### Comparing crystals that contain aluminium by mean nearest-neighbour distance and density

This page gives calculated mean nearest-neighbour distance and density for 10 crystals that contain aluminium. The calculations were done in the unnamed code at the r2SCAN+rVV10 level. The mean atomic mass column is taken from the formula rather than from the calculations.

| crystal | structure | mean nearest-neighbour distance (Å) | mean atomic mass (u) | density (g/cm³) |
|---|---|---|---|---|
| RbKAl2H8 | Cmmm | 1.8872 | 16 | 2.18 |
| Al4GaP5 | Imm2 | 2.3646 | 33 | 2.71 |
| Al2O3 | R-3c | 1.8536 | 20 | 4.00 |
| Sc6AlN7 | C2/m | 2.1907 | 28 | 4.29 |
| AlGaAg2S4 | Aem2 | 2.2937 | 55 | 4.30 |
| AlCu2AgTe4 | I-42m | 2.5761 | 97 | 5.89 |
| Al3NiCuRh | Cmcm | 2.4589 | 51 | 6.59 |
| TaAlO4 | Pc | 1.8625 | 45 | 7.78 |
| Nb6AlGa | Pm-3 | 2.6269 | 82 | 7.91 |
| TaAlPb2O6 | Amm2 | 2.0648 | 72 | 9.83 |

There is a rough trend that the mean nearest-neighbour distance is larger where the mean atomic mass is higher. The trend breaks for TaAlPb2O6 and Al4GaP5. TaAlPb2O6 has a mean atomic mass of 72 u and Al4GaP5 one of 33 u, yet the mean nearest-neighbour distance is 2.0648 Å for TaAlPb2O6 and 2.3646 Å for Al4GaP5, so smaller for TaAlPb2O6. The largest mean nearest-neighbour distance in the table belongs to Nb6AlGa (2.6269 Å), the smallest mean nearest-neighbour distance to Al2O3 (1.8536 Å).